Below are 10 crystals of space group C2/m. For each one, VASP 6.6.1 calculations at the PBE level give the density of states near the Fermi level, formation energy, density and volume per atom shown.

```json
[
  {"crystal": "CuAu2Pt3", "DOS within 0.2 eV of the Fermi level (states/eV per atom)": 0.5, "formation energy (eV/atom)": -0.043, "density (g/cm³)": 18.30, "volume per atom (Å³)": 15.8},
  {"crystal": "In2Ni3Bi2", "DOS within 0.2 eV of the Fermi level (states/eV per atom)": 0.5, "formation energy (eV/atom)": -0.054, "density (g/cm³)": 9.84, "volume per atom (Å³)": 19.9},
  {"crystal": "CoPt", "DOS within 0.2 eV of the Fermi level (states/eV per atom)": 1.0, "formation energy (eV/atom)": -0.059, "density (g/cm³)": 15.62, "volume per atom (Å³)": 13.5},
  {"crystal": "Al3Co2Cu", "DOS within 0.2 eV of the Fermi level (states/eV per atom)": 0.6, "formation energy (eV/atom)": -0.215, "density (g/cm³)": 5.70, "volume per atom (Å³)": 12.7},
  {"crystal": "MgCo2Sn2S2", "DOS within 0.2 eV of the Fermi level (states/eV per atom)": 0.5, "formation energy (eV/atom)": -0.237, "density (g/cm³)": 5.95, "volume per atom (Å³)": 17.7},
  {"crystal": "TaReSi4", "DOS within 0.2 eV of the Fermi level (states/eV per atom)": 0.2, "formation energy (eV/atom)": -0.384, "density (g/cm³)": 9.56, "volume per atom (Å³)": 13.9},
  {"crystal": "Ta3NbC4", "DOS within 0.2 eV of the Fermi level (states/eV per atom)": 0.3, "formation energy (eV/atom)": -0.641, "density (g/cm³)": 12.63, "volume per atom (Å³)": 11.2},
  {"crystal": "Zr3HfC4", "DOS within 0.2 eV of the Fermi level (states/eV per atom)": 0.1, "formation energy (eV/atom)": -0.945, "density (g/cm³)": 8.03, "volume per atom (Å³)": 12.9},
  {"crystal": "TaNbN2", "DOS within 0.2 eV of the Fermi level (states/eV per atom)": 0.4, "formation energy (eV/atom)": -0.958, "density (g/cm³)": 11.51, "volume per atom (Å³)": 10.9},
  {"crystal": "LiFePd2O4", "DOS within 0.2 eV of the Fermi level (states/eV per atom)": 0.5, "formation energy (eV/atom)": -1.006, "density (g/cm³)": 6.62, "volume per atom (Å³)": 10.7}
]
```

In general, a larger volume per atom goes with a higher formation energy in this table. MgCo2Sn2S2 does not fit this tendency: its volume per atom is larger than that of CoPt (17.7 Å³ against 13.5 Å³), yet its formation energy is lower, -0.237 eV/atom against -0.059 eV/atom. Another exception appears for TaReSi4 and Al3Co2Cu. The volume per atom of TaReSi4 is larger than that of Al3Co2Cu, at 13.9 Å³ versus 12.7 Å³, but TaReSi4 has a lower formation energy: -0.384 eV/atom compared with -0.215 eV/atom. The volume per atom ranges from 10.7 Å³ for LiFePd2O4 up to 19.9 Å³ for In2Ni3Bi2. Split the table into the 3 crystals that contain tantalum and the rest. The mean volume per atom is 12.0 Å³ in the first group and 14.7 Å³ in the second. Al3Co2Cu (12.7 Å³) and Zr3HfC4 (12.9 Å³) hardly differ in volume per atom. Their formation energy values, -0.215 eV/atom and -0.945 eV/atom, differ clearly.